Below you will find 12 crystals that contain fluorine with their Young's modulus and density, all of them computed with SevenNet-0 in SevenNet.

```
crystal                    Young's modulus (GPa)  density (g/cm³)
Cd3Br3ClF2 (Fmm2)                             18             3.92
RbNiF3 (cubic perovskite)                     84             4.71
NaLiSc2F8 (P2/m)                              43             3.09
CsInPb2F6 (R3)                                16             5.64
In4N3F3 (C2)                                 107             6.40
GeSn3F8 (C2)                                  13             4.23
CaHfO2F2 (R3m)                               149             6.40
MgCoF4 (Cmmm)                                 76             3.75
Na2LiAlF6 (Fm-3m)                             77             2.85
Y4As3F3 (P2/m)                                59             4.49
K2NiAgF6 (Fm-3m)                              39             3.93
LiHg5O3F5 (R3m)                               23             8.46
```

The Young's modulus does not follow the density in any obvious pattern here. The lowest Young's modulus belongs to GeSn3F8, at 13 GPa. The highest belongs to CaHfO2F2, at 149 GPa.